Calculated values only: density and volume per atom of 11 crystals of space group P-4m2 that contain sulfur, obtained with UPET 0.3.1 at the PET-MAD-S 1.6 level. The mean atomic mass is not a calculated result. It follows directly from the formula.

```
crystal    density (g/cm³)  volume per atom (Å³)  mean atomic mass (u)
ZnBeS2                3.40                  16.9                    35
MgCdS2                3.48                  24.0                    50
Mg2TeS                3.12                  27.7                    52
ZrSnS4                4.25                  22.0                    56
HfTiS4                4.97                  19.8                    59
ZrHfS4                5.27                  20.9                    66
Zn6Te5S               5.46                  26.9                    89
Cd4TeSeS2             5.25                  28.5                    90
Cd6Te5S               5.57                  33.4                   112
Hg2SeS                7.61                  27.9                   128
Hg6Te5S               7.66                  33.8                   156
```

- A higher density tends to come with a higher mean atomic mass in this set.
- ZnBeS2 and Mg2TeS go against this: ZnBeS2 has the higher density (3.40 g/cm³ against 3.12 g/cm³), yet its mean atomic mass is lower, 35 u against 52 u.
- Why Mg2TeS is less dense than ZnBeS2 despite heavier atoms: more room per atom. Each atom takes 27.7 Å³ in Mg2TeS and 16.9 Å³ in ZnBeS2. With density equal to mean atomic mass over volume per atom, this is the reason.
- Between Mg2TeS (3.12 g/cm³) and Hg6Te5S (7.66 g/cm³) lies the whole spread of density in this table.